### Crystals that contain phosphorus: mean nearest-neighbour distance, elastic constant C44 and elastic constant C11

The table below lists mean nearest-neighbour distance, elastic constant C44 and elastic constant C11 for 8 crystals that contain phosphorus. All values were calculated with PET-OMAD-S in UPET 0.3.1.

| crystal | structure | mean nearest-neighbour distance (Å) | C44 (GPa) | C11 (GPa) |
|---|---|---|---|---|
| Ga6PN5 | P3m1 | 1.98 | 73.97 | 254 |
| Ga2InBiP2 | P3m1 | 2.43 | 22.73 | 92 |
| Ag3Pb3AsP2 | P-6 | 2.79 | 29.49 | 92 |
| Al4As2PN | R3m | 2.22 | 34.25 | 117 |
| Ga2SbP | P-4m2 | 2.46 | 43.67 | 116 |
| AlBPN | P3m1 | 1.77 | 69.01 | 333 |
| Ta5P6 | P6_3/mcm | 2.49 | 106.22 | 189 |
| ZnSiAsP | P3m1 | 2.28 | 32.47 | 130 |

The trend is negative. Crystals whose elastic constant C11 is higher usually show a smaller mean nearest-neighbour distance. Ta5P6 and Ga2InBiP2 do not fit. With 189 GPa against 92 GPa, Ta5P6 has the higher elastic constant C11. Its mean nearest-neighbour distance, 2.49 Å, is nonetheless larger than that of Ga2InBiP2, 2.43 Å. The mean nearest-neighbour distance of Ag3Pb3AsP2 is the largest in the set (2.79 Å). The mean nearest-neighbour distance of AlBPN is the smallest (1.77 Å).